Here you find calculated elastic constant C11 and band gap for 18 crystals that contain gallium. The method is PBE, and the program is VASP.

```
crystal                C11 (GPa)  band gap (eV)
GaIn3Sb4 (P-43m)           57.30            0.0
MgAlGaSe4 (R3m)            74.91            0.0
Al3GaSb2P2 (P-4m2)        119.70            0.8
ScAl2GaO6 (P-3m1)         321.58            3.2
GaInN2 (P4/mmm)           333.55            0.0
Al2Ga3Sb2As3 (I-4m2)      107.63            0.2
GaIn2SbAs2 (P-3m1)         80.03            0.0
GaCd3N (Pm-3m)             75.36            0.0
MgScGaO4 (R3m)            250.30            3.1
GaIn2As2P (P3m1)           95.17            0.0
Ga3As2P (I-4m2)           131.67            0.6
GaAuSi (half-Heusler)      81.17            0.0
Ga2Au (antifluorite)       83.35            0.0
AlGa2As2P (I-4m2)         133.00            1.1
Al4GaP5 (I-4)             135.70            1.6
Ga3B2SbAs4 (R3m)          129.88            0.0
ScAlGa2N4 (P-42m)         226.71            2.4
Sc4GaIn (P-6m2)           121.45            0.0
```

As a rule, a higher elastic constant C11 comes with a larger band gap. There may be exceptions. Not all crystals follow it. GaInN2 has a higher elastic constant C11 than Al3GaSb2P2, 333.55 GPa versus 119.70 GPa. Its band gap, however, is smaller: 0.0 eV versus 0.8 eV.